Crystals of space group P4/mmm: Fermi velocity and maximum atomic spin moment

Calculated with PBE in FLEUR MaX-R8.1, the Fermi velocity and maximum atomic spin moment of 12 crystals of space group P4/mmm are collected in the table below. The crystal structures had been relaxed with PBEsol before these calculations. Mean atomic masses in the table follow from the formulas and are not results of the calculations.

| crystal | mean Fermi velocity (×10⁵ m/s) | max. spin moment of an atom (μB) | mean atomic mass (u) |
|---|---|---|---|
| FeNi3 | 2.740 | 2.6 | 57.98 |
| Fe2NiRu | 2.298 | 2.3 | 67.86 |
| TiTaCo2 | 2.779 | 1.1 | 86.67 |
| Co2IrRu | 4.090 | 0.8 | 102.79 |
| MnAl2Fe | 2.706 | 2.2 | 41.19 |
| Fe2NiPt | 4.221 | 2.8 | 91.37 |
| CaEu | 2.335 | 6.9 | 96.02 |
| ScVZn2 | 2.097 | 1.3 | 56.66 |
| TaVCo2 | 2.609 | 0.4 | 87.44 |
| MnGa2Ru | 3.854 | 2.5 | 73.86 |
| Mn2CoAu | 4.895 | 3.4 | 91.44 |
| Er2ZnSi | 0.343 | 2.4 | 107.00 |

For this set of crystals, maximum atomic spin moment and Fermi velocity vary without any clear connection. Of all entries, CaEu has the largest maximum atomic spin moment, at 6.9 μB, and TaVCo2 the smallest, at 0.4 μB.